For this exercise we calculated the density and volume per atom of 15 crystals of space group P-6m2 with PBE, using VASP, and collected the results in the table. Unlike the other values, the mean atomic mass needs no calculation beyond the formula.

| crystal | density (g/cm³) | volume per atom (Å³) | mean atomic mass (u) |
|---|---|---|---|
| ScBSbP3 | 4.12 | 18.17 | 45.07 |
| MgGe5N | 5.16 | 18.45 | 57.35 |
| GaSb3 | 5.85 | 30.88 | 108.75 |
| Mg2Si3N | 2.50 | 16.24 | 24.48 |
| Al2Ga3Sb3 | 5.41 | 24.10 | 78.55 |
| Li3H8 | 0.30 | 14.65 | 2.63 |
| ZnBe2O3 | 3.14 | 11.58 | 21.90 |
| EuAlIr | 9.20 | 22.33 | 123.72 |
| BaCuGe | 5.66 | 26.74 | 91.17 |
| CuSbSe4 | 6.01 | 23.07 | 83.53 |
| SnC2 | 5.88 | 13.44 | 47.58 |
| Ga | 5.44 | 21.28 | 69.72 |
| Fe2Co3 | 8.48 | 11.30 | 57.70 |
| BeAl3 | 2.54 | 14.69 | 22.49 |
| Ga2As | 5.32 | 22.30 | 71.46 |

In most cases, the crystal with the higher mean atomic mass also has the higher density. A counterexample is found in Al2Ga3Sb3 and SnC2: 78.55 u against 47.58 u in mean atomic mass, so Al2Ga3Sb3 has the higher mean atomic mass, but 5.41 g/cm³ against 5.88 g/cm³ in density, so its density is lower. Compared with SnC2, the crystal Al2Ga3Sb3 has heavier atoms but is still less dense. Its atoms take up more room, 24.10 Å³ against 13.44 Å³ per atom. With density equal to mean atomic mass divided by volume per atom, the larger volume explains the difference completely. Compare also BaCuGe with Fe2Co3. With 91.17 u against 57.70 u, BaCuGe has the higher mean atomic mass, while its density is lower: 5.66 g/cm³ for BaCuGe and 8.48 g/cm³ for Fe2Co3. Although BaCuGe has the heavier atoms, it is less dense than Fe2Co3. This is entirely due to the volume per atom, which is 26.74 Å³ for BaCuGe and 11.30 Å³ for Fe2Co3. Density is mean atomic mass over volume per atom, so the extra room more than offsets the extra mass. The density ranges from 0.30 g/cm³ for Li3H8 to 9.20 g/cm³ for EuAlIr.

With PBE, volumes are usually a little larger than measured, so the densities are a little too low.